The table holds calculated mean nearest-neighbour distance and density. It covers 9 crystals that contain zinc. The method is optB88-vdW, and the program is CP2K. Unlike the other columns, the mean atomic mass needs no calculation. It is fixed by the formula.

\begin{tabular}{lrrrr}
\hline
crystal & structure & mean nearest-neighbour distance (Å) & density (g/cm³) & mean atomic mass (u) \\
\hline
Li2Zn2AsP & P-4m2 & 2.531 & 4.1 & 42 \\
Zn5HgTeS5 & P3m1 & 2.415 & 5.0 & 68 \\
ZnPbS2 & P3m1 & 2.499 & 5.1 & 84 \\
ZnPbSe2 & P3m1 & 2.622 & 5.7 & 108 \\
ZnPbTe2 & P3m1 & 2.814 & 5.7 & 132 \\
Zn2Sn2C3 & R3m & 2.145 & 6.3 & 58 \\
ZnSnO3 & R-3 & 2.051 & 6.4 & 46 \\
ZnPt & CsCl type & 2.676 & 14.7 & 130 \\
ZnPt3 & Cu3Au type & 2.787 & 17.7 & 163 \\
\hline
\end{tabular}

The mean nearest-neighbour distance ranges from 2.051 Å for ZnSnO3 to 2.814 Å for ZnPbTe2. A larger mean nearest-neighbour distance tends to go with a higher mean atomic mass. Li2Zn2AsP and Zn5HgTeS5 run against this tendency. The mean nearest-neighbour distance of Li2Zn2AsP is larger, at 2.531 Å against 2.415 Å. Yet its mean atomic mass is lower, at 42 u against 68 u. The series ZnPbS2 2.499 Å, ZnPbSe2 2.622 Å, ZnPbTe2 2.814 Å replaces one element by the next one down its group. Each step raises the mean nearest-neighbour distance.